Below you will find 14 crystals that contain sulfur, each with its elastic constant C44, minimum optical phonon frequency, transverse speed of sound and maximum zone-centre phonon frequency without LO shift as calculated in UPET with PET-OMAD-S.

| crystal | structure | C44 (GPa) | min. optical phonon at Γ (cm⁻¹) | transverse speed of sound (km/s) | max. phonon at Γ, no LO shift (cm⁻¹) |
|---|---|---|---|---|---|
| Cu3PS4 | I-42m | 49.2 | 71.29 | 2.809 | 459.5 |
| MgPb3S4 | R-3m | 42.7 | 39.24 | 1.961 | 277.7 |
| Cd2SnS3 | P-3m1 | 33.5 | 66.46 | 2.220 | 243.1 |
| LiGaS2 | P-3m1 | 25.1 | 145.48 | 3.193 | 363.7 |
| La2S3 | P-3m1 | 24.9 | 60.70 | 1.866 | 234.2 |
| Cd4Se3S | P-4m2 | 21.8 | 36.64 | 1.654 | 255.3 |
| InCdPS | R3m | 20.8 | 46.68 | 2.271 | 312.4 |
| In3Te2S | P-3m1 | 20.4 | 59.25 | 1.614 | 142.8 |
| MoTeS | F-43m | 19.8 | 69.78 | 1.552 | 424.3 |
| Be3Cd3Se5S | P3m1 | 18.9 | 22.54 | 2.168 | 586.3 |
| Hg4PbSe2S3 | I4mm | 16.5 | 19.23 | 1.521 | 274.7 |
| GeSnS2 | P4/mmm | 14.2 | -139.62 | 2.382 | 163.9 |
| MgHgS2 | P3m1 | 12.6 | 41.44 | 1.716 | 327.0 |
| Hg5Te2Se2S | R3m | 10.8 | 13.87 | 1.247 | 242.8 |

Of the crystals in the table, LiGaS2 has the highest minimum optical phonon frequency (145.48 cm⁻¹) and GeSnS2 the lowest minimum optical phonon frequency (-139.62 cm⁻¹). As a rough guide, the crystals whose elastic constant C44 is higher are mostly also the ones whose minimum optical phonon frequency is higher. Compare MgPb3S4 with MoTeS: the elastic constant C44 is 42.7 GPa for MgPb3S4 and 19.8 GPa for MoTeS, so MgPb3S4 has the higher elastic constant C44. Even so, its minimum optical phonon frequency of 39.24 cm⁻¹ is lower than the 69.78 cm⁻¹ of MoTeS.

A negative number in the frequency column should be read as an imaginary frequency. Where one appears, the structure cannot be stable in this form.